For 14 crystals of two elements, the table gives the Young's modulus, bulk modulus, Poisson's ratio and elastic constant C44 as obtained from EAM calculations carried out with LAMMPS.

| crystal | structure | Young's modulus (GPa) | bulk modulus (GPa) | Poisson's ratio | C44 (GPa) |
|---|---|---|---|---|---|
| FeW3 | Fm-3m | 323.44 | 253.31 | 0.2872 | 141 |
| TaMo2 | CdI2 type | 271.82 | 245.15 | 0.3152 | 99 |
| FePt | P4/mmm | 160.24 | 213.94 | 0.3752 | 88 |
| Ta5Mo3 | P4/mmm | 215.25 | 209.56 | 0.3288 | 94 |
| PtW2 | fluorite | 90.72 | 208.26 | 0.4274 | 27 |
| Fe7Pt | Im-3m | 230.61 | 206.04 | 0.3135 | 128 |
| NiPd3 | Cu3Au type | 145.44 | 183.02 | 0.3676 | 78 |
| AgPd3 | I4/mmm | 118.35 | 172.13 | 0.3854 | 62 |
| Au3Pd | P-6m2 | 91.06 | 170.73 | 0.4111 | 25 |
| FePd | CsCl type | 118.14 | 170.22 | 0.3843 | 91 |
| TiPd | CsCl type | 83.52 | 150.37 | 0.4074 | 82 |
| Ni2Pd | P-3m1 | 142.56 | 144.45 | 0.3355 | 47 |
| AgAu | P4/mmm | 95.49 | 137.05 | 0.3839 | 49 |
| TiAu | CsCl type | 55.19 | 131.95 | 0.4303 | 59 |

The highest Poisson's ratio in the table belongs to TiAu (0.4303), the lowest to FeW3 (0.2872). If the crystals are compared in pairs, the one with the higher Poisson's ratio mostly has the lower Young's modulus.

FePt and Ni2Pd go against this trend. FePt has the higher Poisson's ratio of the two (0.3752 against 0.3355), yet its Young's modulus, 160.24 GPa, is higher than that of Ni2Pd, 142.56 GPa. One more exception involves AgPd3 and AgAu. If we compare the two, the Poisson's ratio of AgPd3 is higher, 0.3854 against 0.3839. Its Young's modulus, however, is higher: 118.35 GPa for AgPd3 and 95.49 GPa for AgAu.